## Crystals of space group P4/mmm that contain hydrogen and their density and mean nearest-neighbour distance

I ran PBE calculations in CP2K 2026.2 for 8 crystals of space group P4/mmm that contain hydrogen. The table gives their density and mean nearest-neighbour distance. The mean atomic mass is not a result of the calculations. It follows from the formula.

```
crystal	density (g/cm³)	mean nearest-neighbour distance (Å)	mean atomic mass (u)
RbKH2	2.183	2.89	31.65
InH2F	3.562	1.97	33.96
Sr2AsH	3.850	2.74	62.79
Sr2SbH	4.022	2.84	74.50
MgInHC	4.779	2.21	38.04
Sr2BiH	4.909	2.89	96.31
AlTlH4	5.287	1.91	39.23
HfTeH2	6.086	2.15	77.03
```

The density of HfTeH2 is the highest here, 6.086 g/cm³. The density of RbKH2 is the lowest, 2.183 g/cm³. Crystals with a higher mean atomic mass mostly have a higher density as well. It is a tendency, not a strict rule. Against this, Sr2AsH has a higher mean atomic mass than MgInHC (62.79 u against 38.04 u). Its density, 3.850 g/cm³, is lower than that of MgInHC, 4.779 g/cm³. Sr2AsH has the heavier atoms on average. It still comes out less dense than MgInHC. That is because its atoms take up more room: 27.1 Å³ for Sr2AsH, 13.2 Å³ for MgInHC. With density being mean atomic mass over volume per atom, the volume difference carries it. A further case is Sr2SbH next to AlTlH4. The mean atomic mass is 74.50 u for Sr2SbH and 39.23 u for AlTlH4, which makes it higher for Sr2SbH. The density of Sr2SbH, at 4.022 g/cm³, is still lower than that of AlTlH4, at 5.287 g/cm³. The atoms of Sr2SbH are heavier than those of AlTlH4. Even so, Sr2SbH is less dense. Each atom in Sr2SbH has 30.8 Å³ of space, against 12.3 Å³ in AlTlH4. Since density is mean atomic mass divided by volume per atom, the extra room outweighs the extra mass. Moving one element down its group, we get Sr2AsH 3.850 g/cm³, Sr2SbH 4.022 g/cm³, Sr2BiH 4.909 g/cm³. The density is higher at each step.